Calculated shear modulus, elastic constant C33 and maximum zone-centre phonon frequency without LO shift for crystals of space group P-3m1 that contain tellurium

For 7 crystals of space group P-3m1 that contain tellurium, shear modulus, elastic constant C33 and maximum zone-centre phonon frequency without LO shift were calculated with MACE-MPA-0 using MACE 0.3.16. The results are tabulated below.

| crystal | shear modulus (GPa) | C33 (GPa) | max. phonon at Γ, no LO shift (cm⁻¹) |
|---|---|---|---|
| HgPt2Te3 | 10.0 | 53.2 | 179 |
| CdSnPb4Te6 | 15.9 | 59.1 | 137 |
| MgSnPb4Te6 | 20.5 | 61.6 | 198 |
| Mg3Te2Se | 27.5 | 90.0 | 267 |
| Mg3Te2S | 27.6 | 93.2 | 267 |
| Y2PTe2O | 33.0 | 124.2 | 240 |
| Fe5CoTe6 | 47.7 | 122.3 | 205 |

The elastic constant C33 and the maximum zone-centre phonon frequency without LO shift largely follow each other: a higher elastic constant C33 usually comes with a higher maximum zone-centre phonon frequency without LO shift. Fe5CoTe6 departs from this. Its elastic constant C33 is higher than that of Mg3Te2Se (122.3 GPa against 90.0 GPa), yet its maximum zone-centre phonon frequency without LO shift is lower (205 cm⁻¹ against 267 cm⁻¹).